### Surface energy and mean nearest-neighbour distance for a set of films with (0001) faces

The table lists 12 films with (0001) faces. For each one it gives the surface energy and mean nearest-neighbour distance. All values were calculated with PET-MAD-S 1.6+D3(BJ) in UPET.

| crystal | crystal structure | film | surface energy (J/m²) | mean nearest-neighbour distance (Å) |
|---|---|---|---|---|
| Sc2O3(0001) | P-3m1 | 11.1 Å | 0.910 | 2.103 |
| WSi2(0001) | P6_222 | 6.6 Å | 2.436 | 2.547 |
| LuF3(0001) | P-3c1 | 3.4 Å | 0.724 | 2.225 |
| Rh2O3(0001) | R-3c | 9.2 Å | 1.978 | 1.968 |
| Si3N4(0001) | P6_3/m | 4.4 Å | 3.338 | 1.659 |
| B6P(0001) | R-3m | 7.9 Å | 3.394 | 1.722 |
| MoSn2(0001) | P6_222 | 12.3 Å | 1.357 | 2.793 |
| Ge3N4(0001) | P6_3/m | 4.6 Å | 2.490 | 1.778 |
| Al2O3(0001) | R-3c | 17.5 Å | 2.117 | 1.819 |
| In2S3(0001) | R-3c | 8.7 Å | 0.262 | 2.573 |
| Ga2O3(0001) | R-3c | 9.0 Å | 1.451 | 1.869 |
| AlGaO3(0001) | R-3 | 4.4 Å | 1.522 | 1.800 |

Crystals with a higher surface energy mostly have a smaller mean nearest-neighbour distance. The rule is not strict, though. Not every crystal fits. WSi2(0001) has a higher surface energy than Ga2O3(0001), 2.436 J/m² against 1.451 J/m². Yet its mean nearest-neighbour distance is larger, 2.547 Å against 1.869 Å. The same happens with MoSn2(0001) and LuF3(0001). Of the two, MoSn2(0001) has the higher surface energy (1.357 J/m² against 0.724 J/m²). Its mean nearest-neighbour distance, though, is larger: 2.793 Å against 2.225 Å. The surface energy ranges from 0.262 J/m² for In2S3(0001) up to 3.394 J/m² for B6P(0001).